**Films that contain antimony: mean nearest-neighbour distance and surface energy**

For 11 films that contain antimony we calculated the mean nearest-neighbour distance and surface energy with PBE in the unnamed plane-wave code, and the results are gathered in the table below.

```
crystal	crystal structure	film	mean nearest-neighbour distance (Å)	surface energy (J/m²)
ScSb3Te2Se(11-20)	R3m	4.2 Å	2.734	-0.041
Ga3InSb4(11-20)	R3m	11.2 Å	2.701	0.380
In2SbAs(100)	P-4m2	6.8 Å	2.757	0.413
Al3Ga3Sb2As4(010)	Cm	18.8 Å	2.513	0.643
InSb(110)	zinc blende	9.4 Å	2.857	0.345
PtSb2(10-10)	P-3m1	13.8 Å	2.670	0.585
GaInSb2(11-20)	R3m	4.5 Å	2.698	0.299
AlInSbN(11-20)	P3m1	7.9 Å	2.118	0.138
AlGaIn2Sb4(010)	Cm	4.5 Å	2.698	0.331
KSbO3(11-20)	R-3	11.0 Å	2.118	0.540
Ga6Sb3AsP2(10-10)	P31m	12.5 Å	2.462	0.336
```

Of all the crystals in the table, Al3Ga3Sb2As4(010) has the highest surface energy at 0.643 J/m², while ScSb3Te2Se(11-20) has the lowest at −0.041 J/m². No clear trend links the surface energy to the mean nearest-neighbour distance in the data shown here.